# Results for crystals of space group Cmmm that contain oxygen: band gaps

The band gaps of 10 crystals of space group Cmmm that contain oxygen are listed below. They were computed with GPAW, using PBE. These calculations start from structures relaxed with PBEsol. The mean atomic mass depends only on the formula, not on the calculations.

| crystal | mean atomic mass (u) | band gap (eV) |
|---|---|---|
| TiSnO4 | 38.43 | 1.78 |
| ZrGe2SnO8 | 40.27 | 1.85 |
| NbRuO4 | 43.00 | 0.00 |
| NbInO4 | 45.29 | 2.10 |
| TaPO4 | 45.99 | 0.00 |
| WMoO5 | 51.40 | 0.00 |
| ZrHfO4 | 55.62 | 3.70 |
| Sn3PbO8 | 57.61 | 0.26 |
| TaSbO4 | 61.12 | 0.81 |
| HfWO4 | 71.05 | 0.00 |

The mean atomic mass is almost equal for NbInO4 (45.29 u) and TaPO4 (45.99 u). The band gap, however, is 2.10 eV for NbInO4 and 0.00 eV for TaPO4. No clear link between the mean atomic mass and the band gap can be seen here.